### Table of calculated mean nearest-neighbour distance and surface energy: films with (10-11) faces

This memo collects calculated mean nearest-neighbour distance and surface energy for 7 films with (10-11) faces. The calculations were run with CHGNet 0.3.0 in the chgnet package.

```
crystal       crystal structure    film  mean nearest-neighbour distance (Å)  surface energy (J/m²)
Zn(10-11)                   hcp   8.3 Å                               2.6644                  0.363
Ni(10-11)                   hcp   3.7 Å                               2.4139                  2.003
TiO2(10-11)              P6_222   3.9 Å                               1.8847                  0.580
Mg3Cd(10-11)           P6_3/mmc   7.4 Å                               3.0495                  0.368
AlCo(10-11)                R-3m   4.7 Å                               2.4230                  1.072
Ag(10-11)              P6_3/mmc   4.2 Å                               2.8600                  0.568
B(10-11)                   R-3m  12.0 Å                               1.7135                  1.085
```

The surface energy and the mean nearest-neighbour distance mostly move in opposite directions. A crystal with a higher surface energy usually has a smaller mean nearest-neighbour distance. One exception: Ni(10-11) has a higher surface energy than TiO2(10-11) (2.003 J/m² against 0.580 J/m²), while the mean nearest-neighbour distance of Ni(10-11) is larger (2.4139 Å against 1.8847 Å). Although AlCo(10-11) and B(10-11) share almost the same surface energy (1.072 J/m² against 1.085 J/m²), the mean nearest-neighbour distance of AlCo(10-11) is 2.4230 Å and that of B(10-11) is 1.7135 Å. Of the crystals in the table, Mg3Cd(10-11) has the largest mean nearest-neighbour distance, at 3.0495 Å, and B(10-11) has the smallest, at 1.7135 Å.